The table lists the density and band gap of 10 crystals of space group P1, calculated with r2SCAN in VASP. The formula alone fixes the mean atomic mass, so it is not a calculated result.

```
crystal       density (g/cm³)  band gap (eV)  mean atomic mass (u)
Ta4Nb2CN2                13.0            0.0                   106
Zn4PC4N7                  3.2            3.0                    27
La3Y3TaNbO14              6.4            3.6                    54
SiGeO4                    2.5            5.1                    27
Ga2Ag2SeS3                4.9            0.0                    66
CuAsN2                    5.9            0.0                    42
ZnCu2GeS4                 4.4            0.7                    49
Co2NiPdSi4                7.1            0.0                    49
AlGa2In3Sb6               5.4            0.4                   103
GeSnTeS3                  3.9            1.9                    69
```

Crystals with a larger band gap mostly have a lower density. La3Y3TaNbO14 breaks the pattern relative to Ga2Ag2SeS3. Its band gap is larger (3.6 eV against 0.0 eV), and still its density is higher (6.4 g/cm³ against 4.9 g/cm³). Averaged over the 3 crystals that contain germanium, the density is 3.6 g/cm³. The remaining crystals average 6.6 g/cm³. Of all entries, Ta4Nb2CN2 reaches the highest density (13.0 g/cm³), while SiGeO4 stays at the lowest (2.5 g/cm³).